Films that contain sulfur: band gap and electron affinity

The calculations cover 10 films that contain sulfur. They were run with HSEsol in VASP. The table collects the resulting band gap and electron affinity. The atomic positions and cells had already been relaxed with PBE.

```json
[
  {"crystal": "AgBiS(010)", "crystal structure": "Pnma", "film": "4.4 Å", "band gap (eV)": 0.9, "electron affinity (eV)": 4.644},
  {"crystal": "CdS(110)", "crystal structure": "zinc blende", "film": "8.3 Å", "band gap (eV)": 2.6, "electron affinity (eV)": 4.148},
  {"crystal": "AuPS4(100)", "crystal structure": "I-4", "film": "13.1 Å", "band gap (eV)": 1.2, "electron affinity (eV)": 5.284},
  {"crystal": "SnS(110)", "crystal structure": "Pnma", "film": "5.7 Å", "band gap (eV)": 1.4, "electron affinity (eV)": 4.340},
  {"crystal": "Zn3Se2S(10-10)", "crystal structure": "P6_3mc", "film": "6.9 Å", "band gap (eV)": 2.9, "electron affinity (eV)": 3.558},
  {"crystal": "Rh2S3(0001)", "crystal structure": "R-3c", "film": "7.9 Å", "band gap (eV)": 0.8, "electron affinity (eV)": 4.944},
  {"crystal": "CaMgS2(10-10)", "crystal structure": "R-3m", "film": "5.6 Å", "band gap (eV)": 3.0, "electron affinity (eV)": 2.305},
  {"crystal": "Al2S3(10-11)", "crystal structure": "R-3c", "film": "7.5 Å", "band gap (eV)": 3.6, "electron affinity (eV)": 3.933},
  {"crystal": "Li4SiGeS6(010)", "crystal structure": "Cm", "film": "11.8 Å", "band gap (eV)": 3.5, "electron affinity (eV)": 3.282},
  {"crystal": "Cu2SnS3(010)", "crystal structure": "Cc", "film": "5.8 Å", "band gap (eV)": 0.9, "electron affinity (eV)": 4.806}
]
```

A larger band gap usually means a smaller electron affinity in this table. The link is a tendency, not an exact one. Al2S3(10-11) and CaMgS2(10-10) do not fit the tendency. Al2S3(10-11) has a larger band gap (3.6 eV, against 3.0 eV for CaMgS2(10-10)). Its electron affinity is larger all the same (3.933 eV, against 2.305 eV). AuPS4(100) has the largest electron affinity here, 5.284 eV. CaMgS2(10-10) has the smallest, 2.305 eV.